The table lists the calculated density of states near the Fermi level and degree of spin polarisation near the Fermi level of 6 crystals of four elements. All values were obtained with revPBE in GPAW. The geometries were not relaxed in these calculations but had been optimized earlier with PBE+D3(BJ).

| crystal | DOS within 0.2 eV of the Fermi level (states/eV per atom) | degree of spin polarisation (%) |
|---|---|---|
| VReSe2S2 (P-6m2) | 0.737 | 19.10 |
| VReSeS3 (P3m1) | 0.698 | 5.15 |
| ReMoSeS3 (P3m1) | 0.493 | 16.31 |
| ReWSeS3 (P3m1) | 0.465 | 18.06 |
| VSn2Se3S3 (P3m1) | 0.366 | 80.00 |
| VWSe2S2 (P-6m2) | 0.259 | 4.68 |

With 80.00 %, VSn2Se3S3 has the highest degree of spin polarisation near the Fermi level of all crystals in the table, whereas the degree of spin polarisation near the Fermi level of VWSe2S2 is lowest, at 4.68 %. The density of states near the Fermi level does not follow the degree of spin polarisation near the Fermi level in any clear way for these crystals.